We calculate the longitudinal speed of sound and electron–phonon coupling constant of 18 crystals that contain tin with PBEsol in the unnamed plane-wave code and collect the values in the table below.

| crystal | longitudinal speed of sound (km/s) | electron–phonon coupling λ |
|---|---|---|
| InAu2SnSb (P3m1) | 2.8 | 1.15 |
| Ag2AuSn (P-6m2) | 3.2 | 0.52 |
| BaCuSn3 (I4mm) | 3.6 | 0.31 |
| YSn3 (Cu3Au type) | 3.6 | 0.98 |
| Ag5Sn (C2) | 3.7 | 0.30 |
| AgPdSnSb (P3m1) | 3.8 | 0.48 |
| PtSnSb (Pmn2_1) | 3.8 | 0.39 |
| MgAgSn (half-Heusler) | 3.9 | 0.30 |
| MgZnSn (half-Heusler) | 4.1 | 0.28 |
| CuSn (NiAs type) | 4.2 | 0.32 |
| NiPdSn2 (P-3m1) | 4.5 | 0.34 |
| Ni3AuSn2 (P6/mmm) | 4.5 | 0.16 |
| Cu3Pd3Sn2 (P-6m2) | 4.5 | 0.34 |
| InPd6Sn (Fm-3m) | 4.6 | 0.28 |
| In2Ni3Sn (P6/mmm) | 4.8 | 0.19 |
| In2Ni3Sn (P-6m2) | 4.8 | 0.19 |
| Ni3Cu3Sn2 (P-6m2) | 5.0 | 0.22 |
| CoSn (P6/mmm) | 5.3 | 0.17 |

The longitudinal speed of sound and the electron–phonon coupling constant largely move in opposite directions. Compare NiPdSn2 with Ag5Sn: NiPdSn2 has the higher longitudinal speed of sound (4.5 km/s versus 3.7 km/s) but the larger electron–phonon coupling constant (0.34 versus 0.30).